The table lists density of states near the Fermi level and substitution energy for 11 point defects in crystals that contain tellurium, calculated with PBE+D3(BJ) in the unnamed code.

```
crystal      crystal structure                      defect  DOS within 0.4 eV of the Fermi level (states/eV per atom)  substitution energy (eV)
ZrHf2Te3Se3               P3m1  Ti-doped, cell of 36 atoms                                                       0.26                      0.57
Sn4Te3Se2S3                 Pm  Br-doped, cell of 24 atoms                                                       0.28                     -0.57
Pt2TeSe2S                   Pm  As-doped, cell of 24 atoms                                                       0.29                      0.24
WMo3Te7S                    Pm  Cl-doped, cell of 48 atoms                                                       0.34                      0.61
WMoTe4                  P2_1/m  Bi-doped, cell of 24 atoms                                                       0.37                      0.96
NbW3Te8                     Pm  Sn-doped, cell of 48 atoms                                                       0.37                      2.81
NbWTe2Se2                 P3m1  Bi-doped, cell of 24 atoms                                                       0.38                      3.32
Bi8TeSe3                  P3m1  Sb-doped, cell of 48 atoms                                                       0.44                     -0.04
HfTaTeSe3                   Pm  Cl-doped, cell of 24 atoms                                                       0.45                     -0.22
NbWTe4                      Cm   P-doped, cell of 36 atoms                                                       0.49                      0.45
NbSnTe4                   P2/m  Bi-doped, cell of 24 atoms                                                       0.51                      0.30
```

Bi-doped NbSnTe4 has the highest density of states near the Fermi level, 0.51 states/eV per atom. Ti-doped ZrHf2Te3Se3 has the lowest, 0.26 states/eV per atom. Sorting by density of states near the Fermi level gives no recognisable pattern in substitution energy. Mean density of states near the Fermi level: 0.30 states/eV per atom for the 3 crystals that contain sulfur, 0.41 states/eV per atom for the rest.